The table below gives the minimum direct gap, lattice parameter c and minimum optical phonon frequency of 12 crystals with the wurtzite structure, all calculated with PBE in VASP.

| crystal | minimum direct gap (eV) | c (Å) | min. optical phonon at Γ (cm⁻¹) |
|---|---|---|---|
| LiF | 7.608 | 4.892 | 144 |
| LiCl | 5.926 | 6.289 | 74 |
| BeS | 5.088 | 5.668 | 162 |
| AlN | 4.026 | 5.017 | 237 |
| MgO | 3.409 | 5.112 | 187 |
| GaN | 1.711 | 5.245 | 138 |
| CuH | 1.541 | 4.578 | 88 |
| AgCl | 1.301 | 6.925 | 21 |
| PbSe | 1.188 | 6.263 | 16 |
| AlSb | 0.930 | 7.232 | 47 |
| CdSe | 0.535 | 7.160 | 35 |
| GaAs | 0.169 | 6.674 | 56 |

At one end of the range stands LiF, with a minimum direct gap of 7.608 eV. At the other stands GaAs, with 0.169 eV. As a rule, though not without exceptions, the crystals whose minimum direct gap is larger also have the higher minimum optical phonon frequency. One exception is LiF: its minimum direct gap of 7.608 eV is larger than the 4.026 eV of AlN, but its minimum optical phonon frequency, 144 cm⁻¹, is lower than that of AlN, 237 cm⁻¹. A further exception is found in LiCl and MgO. Although the minimum direct gap of LiCl is larger, at 5.926 eV compared with 3.409 eV, its minimum optical phonon frequency (74 cm⁻¹) is lower than that of MgO (187 cm⁻¹).